## Calculation of band gap and ionisation energy for films that contain silicon

The band gap and ionisation energy of 10 films that contain silicon have been calculated with HSE06@PBE, using GPAW. The results are collected in the following table. The structures used here had been relaxed beforehand with PBE.

```
crystal	crystal structure	film	band gap (eV)	ionisation energy (eV)
Y2Si2O7(110)	C2/m	16.3 Å	5.895	7.64
SiO2(10-10)	P3_121	7.2 Å	3.902	8.82
ZnSiN2(010)	Pna2_1	6.3 Å	3.667	7.06
SnSiO4(100)	P-42_1m	9.1 Å	3.586	8.78
SiC(10-10)	P6_3mc	10.7 Å, H-capped	3.567	5.59
BaSiN2(001)	Cmce	11.5 Å	2.951	3.97
SiGe(001)	Pmma	5.6 Å, H-capped	2.579	5.65
Si2Ge(001)	C2/c	12.9 Å, H-capped	1.263	4.78
Si3Ge(001)	P2/m	20.3 Å, H-capped	1.206	4.71
Si3GeC2(110)	C222_1	9.1 Å	1.010	4.93
```

Of all entries, SiO2(10-10) has the highest ionisation energy, at 8.82 eV, while BaSiN2(001) has the lowest, at 3.97 eV. Where the ionisation energy is higher, the band gap is mostly larger too.

Against the trend, a higher ionisation energy is found for Si3GeC2(110) than for BaSiN2(001) (4.93 eV and 3.97 eV), whereas the band gap of Si3GeC2(110) is smaller: 1.010 eV, compared with 2.951 eV. Averaged over the 3 crystals that contain oxygen, the ionisation energy is 8.41 eV, while the remaining crystals average 5.24 eV.